The extinction coefficient at 193 nm and refractive index at 589 nm of crystals that contain magnesium

Listed below are 15 crystals that contain magnesium together with their extinction coefficient at 193 nm and refractive index at 589 nm, as calculated with mBJ using VASP 6.6.1. Structural relaxation preceded these calculations and was performed with HSE06.

```
crystal,extinction coefficient at 193 nm,refractive index at 589 nm
MgSiO3 (R-3),0.0,1.62
Mg3ZnSe2S2 (Cmm2),1.2,2.07
Mg2InAgS4 (I-42m),0.8,2.16
MgBeGe2P4 (I-4),2.6,3.22
Mg3ZnS4 (P-43m),0.7,1.99
Mg3ZnSe2S2 (Pm),1.2,2.08
Mg3BeGe4P8 (C2),2.5,3.17
Mg5CdO6 (P-6m2),0.2,1.60
Mg3BN3 (P4/mmm),0.5,2.06
MgBe3Ge4P8 (C2),2.7,3.21
MgSe (zinc blende),1.9,2.07
MgGeP2 (I-42d),2.3,3.06
Mg3ZnSe4 (P-43m),1.6,2.16
Mg5ZnO6 (P-6m2),0.1,1.57
Mg4GaInAg2S8 (Amm2),0.8,2.15
```

The extinction coefficient at 193 nm ranges from 0.0 for MgSiO3 to 2.7 for MgBe3Ge4P8. The table shows a tendency for the refractive index at 589 nm to be higher in crystals whose extinction coefficient at 193 nm is higher.

MgSe and Mg2InAgS4 run against this tendency. MgSe has the higher extinction coefficient at 193 nm of the two (1.9 and 0.8), while its refractive index at 589 nm is lower (2.07 and 2.16). Averaged over the 4 crystals that contain germanium, the extinction coefficient at 193 nm is 2.5. For the remaining crystals the mean is 0.8.

The calculations say nothing about whether these crystals can all be made. Some of them exist only on paper.